Lead-doped crystals that contain platinum and their calculated density of states near the Fermi level and distance to the site's neighbours

Listed here are 9 lead-doped crystals that contain platinum with their density of states near the Fermi level and distance to the site's neighbours, calculated at the r2SCAN level using VASP.

| crystal | crystal structure | defect | DOS within 0.4 eV of the Fermi level (states/eV per atom) | mean distance to neighbours (Å) |
|---|---|---|---|---|
| Pt | fcc | Pb-doped, cell of 27 atoms | 1.3 | 2.8240 |
| CdPt3 | Cu3Au type | Pb-doped, cell of 32 atoms | 0.8 | 2.8696 |
| AlPt3 | Cu3Au type | Pb-doped, cell of 32 atoms | 0.6 | 2.8587 |
| In2Pt8As | P4/mmm | Pb-doped, cell of 44 atoms | 0.4 | 2.8911 |
| In2Pt | antifluorite | Pb-doped, cell of 24 atoms | 0.4 | 2.8224 |
| Ga2Pt | antifluorite | Pb-doped, cell of 24 atoms | 0.4 | 2.8974 |
| PtSn2 | fluorite | Pb-doped, cell of 24 atoms | 0.3 | 2.9027 |
| MgPt5P | P4/mmm | Pb-doped, cell of 28 atoms | 0.3 | 2.8758 |
| Al3Pt2 | P-3m1 | Pb-doped, cell of 45 atoms | 0.2 | 2.9340 |

Crystals with a larger distance to the site's neighbours mostly have a lower density of states near the Fermi level. Compared with Pb-doped In2Pt, Pb-doped CdPt3 has a larger distance to the site's neighbours, 2.8696 Å against 2.8224 Å. Its density of states near the Fermi level, however, is higher: 0.8 states/eV per atom for Pb-doped CdPt3 and 0.4 states/eV per atom for Pb-doped In2Pt. Another case I found runs against the trend as well. For Pb-doped Ga2Pt the distance to the site's neighbours is 2.8974 Å and for Pb-doped MgPt5P it is 2.8758 Å, so Pb-doped Ga2Pt has the larger distance to the site's neighbours. Even so, the density of states near the Fermi level of Pb-doped Ga2Pt, 0.4 states/eV per atom, is higher than that of Pb-doped MgPt5P, 0.3 states/eV per atom. Among these crystals, the density of states near the Fermi level reaches its maximum of 1.3 states/eV per atom for Pb-doped Pt and its minimum of 0.2 states/eV per atom for Pb-doped Al3Pt2.